Calculations with SevenNet-0, performed in SevenNet 0.13.0, yield the volume per atom and density of the 16 crystals that contain silver listed below. The mean atomic mass is determined by the formula alone and requires no calculation. It should be kept in mind that these calculations say nothing about whether all of the crystals can be made. Several of them exist only on paper.

| crystal | volume per atom (Å³) | mean atomic mass (u) | density (g/cm³) |
|---|---|---|---|
| Ag3Pd3Sn2 (Pmm2) | 17.699 | 110 | 10.32 |
| BaAg2Se2 (P-3m1) | 27.297 | 102 | 6.22 |
| Ag3IBr2 (P-3m1) | 26.432 | 102 | 6.39 |
| MgAg2SiTe4 (Aem2) | 32.323 | 97 | 5.00 |
| Cu3Ag3Sn2 (Amm2) | 16.988 | 94 | 9.18 |
| In2Ni4CuAg (Pm) | 14.118 | 79 | 9.35 |
| Ga3Ag (P6_3/mmc) | 18.643 | 79 | 7.06 |
| CuAg2TeS3I (Cm) | 25.453 | 79 | 5.14 |
| Ag5HgSbO6 (P-31c) | 15.114 | 74 | 8.09 |
| YAg2AuCl6 (Fm-3m) | 29.177 | 71 | 4.07 |
| InAgO2 (R-3m) | 15.427 | 64 | 6.85 |
| CuAg5As2S8 (C2) | 22.456 | 63 | 4.66 |
| NaTa2AgO6 (Amm2) | 12.697 | 59 | 7.70 |
| Al3Co2Ag (Cm) | 13.626 | 51 | 6.23 |
| VCdAgO4 (Pnma) | 14.072 | 48 | 5.65 |
| LiAgH2 (Pmn2_1) | 10.186 | 29 | 4.76 |

- The volume per atom and the mean atomic mass tend to rise together across the table.
- The tendency does not hold for YAg2AuCl6 and Ag3Pd3Sn2. With a volume per atom of 29.177 Å³, YAg2AuCl6 exceeds Ag3Pd3Sn2 (17.699 Å³), but the mean atomic mass of YAg2AuCl6, 71 u, is lower than that of Ag3Pd3Sn2, 110 u.
- The tendency is also violated by CuAg5As2S8 relative to In2Ni4CuAg. With 22.456 Å³, the volume per atom of CuAg5As2S8 is larger than the 14.118 Å³ of In2Ni4CuAg, whereas the mean atomic mass of CuAg5As2S8 is lower, at 63 u against 79 u.
- The 4 crystals that contain oxygen have a mean volume per atom of 14.328 Å³. For the remaining crystals the mean is 21.200 Å³.